## Data on electron affinity, band gap and layer spacing for sheets that contain tellurium

This table contains calculated electron affinity, band gap and layer spacing for 16 sheets that contain tellurium. Method: r2SCAN+D3(BJ). Program: VASP 6.6.1.

| crystal | form | electron affinity (eV) | band gap (eV) | layer spacing (Å) |
|---|---|---|---|---|
| HfTeSe | parallel, Se over Se | 4.77 | 0.15 | 6.52 |
| AsPTe3 | 3 layers | 4.14 | 0.43 | 7.25 |
| Sb4Te5Se | 3 layers | 4.35 | 0.44 | 10.29 |
| Bi2Sb2Te5Se | 2 layers | 4.48 | 0.63 | 10.40 |
| BiSb3Te6 | 2 layers | 4.27 | 0.68 | 10.41 |
| Sb2TeSe2 | turned 180°, Se over Te | 4.59 | 0.77 | 9.96 |
| Bi2Te3 | 3 layers | 4.39 | 0.81 | 10.51 |
| InSiTe3 | 2 layers | 4.49 | 0.92 | 7.22 |
| MnBi2Te4 | 2 layers | 3.99 | 0.98 | 13.86 |
| BiSbTeSe2 | parallel, Se over Se | 4.65 | 1.03 | 10.89 |
| Bi2Te2S | parallel, Te over Te | 4.45 | 1.06 | 11.05 |
| Bi2TeSe2 | turned 180°, Se over Te | 4.69 | 1.15 | 10.07 |
| In2Te5 | 2 layers | 3.98 | 1.19 | 6.86 |
| W2TeSe3 | 2 layers | 3.98 | 1.35 | 6.95 |
| In6Te2Se3S | 2 layers | 4.28 | 1.40 | 8.75 |
| TeSeO6 | 2 layers | 6.54 | 3.01 | 4.76 |

A relation between layer spacing and electron affinity cannot be made out from these values.